# Computed surface energy and electron affinity across films that contain bismuth

We report the surface energy and electron affinity of 16 films that contain bismuth, calculated at the r2SCAN level with VASP.

| crystal | crystal structure | film | surface energy (J/m²) | electron affinity (eV) |
|---|---|---|---|---|
| CaZnBiF(100) | P4/nmm | 8.4 Å | 0.470 | 2.4 |
| InBiTe2(11-20) | R-3m | 4.5 Å | 0.238 | 3.8 |
| BiSI(010) | Pnma | 6.2 Å | 0.390 | 4.0 |
| BiAsSe(110) | Pnma | 5.2 Å | 0.272 | 3.2 |
| Cd2Ag3BiO6(010) | C2/m | 15.2 Å | 0.632 | 5.0 |
| KBiS2(11-20) | R-3m | 6.2 Å | 0.584 | 3.3 |
| GaInBiAs(11-20) | R3m | 8.8 Å | 0.449 | 3.8 |
| CsNa2Bi(110) | Heusler | 8.6 Å | 0.309 | 2.8 |
| TiCoBi(110) | half-Heusler | 8.4 Å | 1.513 | 3.9 |
| YPtBi(110) | half-Heusler | 11.9 Å | 1.110 | 3.6 |
| In3BiS6(010) | P2_1/m | 7.7 Å | 0.419 | 4.7 |
| Na3Bi(0001) | P6_3/mmc | 14.4 Å | 0.282 | 2.4 |
| BaAgBi(11-20) | P6_3/mmc | 7.4 Å | 0.681 | 3.6 |
| Al3BiSbAs(11-20) | P3m1 | 4.3 Å | 0.470 | 3.6 |
| SrBi2O6(11-20) | P-31m | 11.1 Å | 1.066 | 6.0 |
| NaBiF6(001) | Fm-3m | 4.3 Å | 0.116 | 6.3 |

Across these crystals, the surface energy gives little guide to the electron affinity.